For 18 point defects in crystals that contain silicon I computed the maximum gap near the Fermi level and distance to the site's neighbours with r2SCAN in the unnamed code. The table gives the results.

```
crystal	crystal structure	defect	max. gap near the Fermi level (eV)	mean distance to neighbours (Å)
Cu2HgSiTe4	I-42m	Bi-doped, cell of 40 atoms	0.356	3.041
Si3Ge5	P3m1	5% Ga	0.366	2.407
Si3Ge	P-4m2	B-doped, cell of 32 atoms	0.396	2.074
Mg2Si	antifluorite	Al-doped, cell of 48 atoms	0.418	2.635
Si2Ge3Sn	Cm	Sb-doped, cell of 36 atoms	0.431	2.616
CdSiP2	I-42d	Bi-doped, cell of 40 atoms	0.521	2.768
Si	Cmcm	Pb-doped, cell of 60 atoms	0.658	2.580
SiGe	zinc blende	P-doped, cell of 32 atoms	0.784	2.345
SiC	R3m	4.17% B	1.376	1.945
MgSiP2	I-42d	Be-doped, cell of 40 atoms	1.643	2.288
BeSiN2	Pna2_1	Bi-doped, cell of 64 atoms	2.404	2.131
SiGe3O8	C2/m	Sb-doped, cell of 48 atoms	2.461	1.994
ZrSiO4	I4_1/amd	W-doped, cell of 48 atoms	2.828	2.179
Si3N4	P6_3/m	8.33% Pb	2.980	2.045
SiO2	Ibam	H-doped, cell of 54 atoms	3.488	1.792
In2Si2O7	C2/m	Zn-doped, cell of 33 atoms	3.565	2.122
Y2Si2O7	C2/m	B-doped, cell of 33 atoms	4.290	1.488
Si3GeO8	Immm	Al-doped, cell of 48 atoms	5.112	1.860
```

The distance to the site's neighbours and the maximum gap near the Fermi level tend to run against each other: a larger distance to the site's neighbours mostly comes with a smaller maximum gap near the Fermi level. This does not hold for P-doped SiGe and B-doped Si3Ge. With 2.345 Å against 2.074 Å, P-doped SiGe has the larger distance to the site's neighbours, yet its maximum gap near the Fermi level is larger: 0.784 eV against 0.396 eV. Bi-doped CdSiP2 likewise does not follow the tendency when compared with Si3Ge5 with 5% Ga. Its distance to the site's neighbours is larger (2.768 Å versus 2.407 Å), but its maximum gap near the Fermi level is larger (0.521 eV versus 0.366 eV). The 6 crystals that contain oxygen have a mean distance to the site's neighbours of 1.906 Å, the others one of 2.406 Å. B-doped Si3Ge and Si3N4 with 8.33% Pb are almost equal in distance to the site's neighbours, at 2.074 Å and 2.045 Å. Their maximum gaps near the Fermi level, 0.396 eV and 2.980 eV, are clearly apart.